# Point defects in crystals that contain sulfur: defect formation energy, outward shift of the neighbours and gap between filled and empty levels

The table below lists the defect formation energy, outward shift of the neighbours and gap between filled and empty levels of 11 point defects in crystals that contain sulfur, all calculated with r2SCAN in the unnamed code.

```
crystal	crystal structure	defect	defect formation energy (eV)	mean outward shift of neighbours (Å)	gap between filled and empty levels (eV)
Hf2Te3S3	–	Te-on-S antisite (site 1 of 3), sheet, cell of 32 atoms	0.5	-0.01	0.00
CuIrGeS4	Imma	Ge vacancy, cell of 27 atoms	3.5	0.02	0.00
Ga3In2P3S3	Pmm2	P vacancy (next to 4 Ga), cell of 32 atoms	3.8	-0.21	0.00
ThSO	P4/nmm	O vacancy, cell of 23 atoms	6.3	0.05	0.54
Ga2Ag2Te3S	C2	S-on-Te antisite (site 1 of 2), cell of 32 atoms	-0.3	-0.23	0.88
Cd3HgTe2SeS	Cm	Se vacancy, cell of 31 atoms	2.1	-0.17	1.00
SiS2	I-42d	S-on-Si antisite, cell of 24 atoms	5.9	0.13	1.05
ZnS	R3m	S-on-Zn antisite (site 5 of 5), cell of 30 atoms	6.4	0.13	1.32
Cd3SeS2	P3m1	S vacancy (site 1 of 2), cell of 53 atoms	3.3	-0.30	1.50
MgZnSeS	P3m1	Se vacancy (next to 1 Mg and 3 Zn), cell of 47 atoms	4.1	-0.18	1.61
CaLa2S4	I-42d	Ca vacancy, cell of 27 atoms	5.9	0.20	1.81
```

The largest outward shift of the neighbours in the table belongs to the Ca vacancy in CaLa2S4 (0.20 Å). The smallest belongs to the S vacancy in Cd3SeS2 (-0.30 Å). There is a clear tendency here: where the outward shift of the neighbours is larger, the defect formation energy is usually higher too. An exception appears with the Te-on-S antisite in Hf2Te3S3 and the P vacancy in Ga3In2P3S3. Although the Te-on-S antisite in Hf2Te3S3 has the larger outward shift of the neighbours (-0.01 Å against -0.21 Å), its defect formation energy of 0.5 eV is lower than the 3.8 eV of the P vacancy in Ga3In2P3S3. The 3 crystals that contain selenium have a mean outward shift of the neighbours of -0.22 Å. For the others, the mean is 0.01 Å.

Each defect is neutral, and any atom added or removed is exchanged with its pure element.